The transverse speed of sound, estimated Vickers hardness and formation energy of crystals of space group Imm2 that contain phosphorus

The table below lists the transverse speed of sound, estimated Vickers hardness and formation energy of 12 crystals of space group Imm2 that contain phosphorus, all calculated with PET-OMat-S in UPET.

\begin{tabular}{lrrr}
\hline
crystal & transverse speed of sound (km/s) & estimated Vickers hardness (GPa) & formation energy (eV/atom) \\
\hline
GaInBP3 & 3.42 & 7.42 & -0.08 \\
In3Sb2P & 2.06 & 3.34 & -0.13 \\
In3SbP2 & 2.31 & 4.00 & -0.16 \\
AlIn2SbP2 & 2.54 & 4.30 & -0.22 \\
In3AsP2 & 2.46 & 4.44 & -0.23 \\
Ga7As2P3N2 & 3.29 & 7.90 & -0.24 \\
GaIn4P5 & 2.73 & 5.07 & -0.26 \\
AlGa2In2P5 & 3.14 & 5.94 & -0.37 \\
B3P2N & 7.67 & 27.56 & -0.38 \\
Ga3AsP2 & 3.21 & 6.85 & -0.39 \\
Al5As2P3 & 3.90 & 6.58 & -0.57 \\
Al3AsP2 & 3.98 & 6.65 & -0.58 \\
\hline
\end{tabular}

- The estimated Vickers hardness and the transverse speed of sound tend to rise together: most crystals with a higher estimated Vickers hardness also have a higher transverse speed of sound.
- A case that does not fit is that of Ga7As2P3N2 and Al3AsP2. The estimated Vickers hardness is 7.90 GPa for Ga7As2P3N2 and 6.65 GPa for Al3AsP2, and the transverse speed of sound is 3.29 km/s and 3.98 km/s, so the crystal with the higher estimated Vickers hardness here has the lower transverse speed of sound.
- Ga3AsP2 also departs from the tendency. Its estimated Vickers hardness of 6.85 GPa is higher than the 6.58 GPa of Al5As2P3, yet its transverse speed of sound, 3.21 km/s, is lower than that of Al5As2P3, which is 3.90 km/s.